The table below lists the formation energy and mean nearest-neighbour distance of 12 crystals of space group Pmc2_1, calculated with PET-OMAD-S in UPET 0.3.1. The mean atomic mass listed in the table is not a calculated result. It follows directly from the chemical formula.

\begin{tabular}{lrrr}
\hline
crystal & mean atomic mass (u) & formation energy (eV/atom) & mean nearest-neighbour distance (Å) \\
\hline
TaPt2Si & 150 & -0.6518 & 2.5195 \\
ZrHfIn2 & 125 & -0.1601 & 2.8420 \\
Pt2MoSi3 & 95 & -0.6961 & 2.4343 \\
WSiGe & 95 & -0.2158 & 2.5242 \\
HfTiSi2 & 71 & -0.8539 & 2.5155 \\
MoSiGe & 66 & -0.3923 & 2.5206 \\
CuAgAs2S2 & 64 & -0.1122 & 2.2984 \\
Al2SbAs & 63 & -0.2551 & 2.5136 \\
HfTi3Si4 & 54 & -0.8503 & 2.4838 \\
ZrVSi2 & 50 & -0.6529 & 2.4895 \\
ZnCuS2 & 48 & -0.4581 & 2.2470 \\
Si3Ge & 39 & 0.0093 & 2.3577 \\
\hline
\end{tabular}

The mean nearest-neighbour distance ranges from 2.2470 Å for ZnCuS2 to 2.8420 Å for ZrHfIn2. Crystals with a larger mean nearest-neighbour distance tend to have a higher mean atomic mass as well. Al2SbAs and Pt2MoSi3 run against this tendency. Al2SbAs has the larger mean nearest-neighbour distance of the two (2.5136 Å against 2.4343 Å), yet its mean atomic mass is lower (63 u against 95 u). Likewise, ZrVSi2 does not follow the tendency when set beside CuAgAs2S2. Its mean nearest-neighbour distance is larger (2.4895 Å against 2.2984 Å for CuAgAs2S2), and yet its mean atomic mass (50 u) is lower than that of CuAgAs2S2 (64 u). Although the mean nearest-neighbour distance is almost identical for TaPt2Si and Al2SbAs, at 2.5195 Å and 2.5136 Å, their mean atomic mass differs markedly: 150 u against 63 u.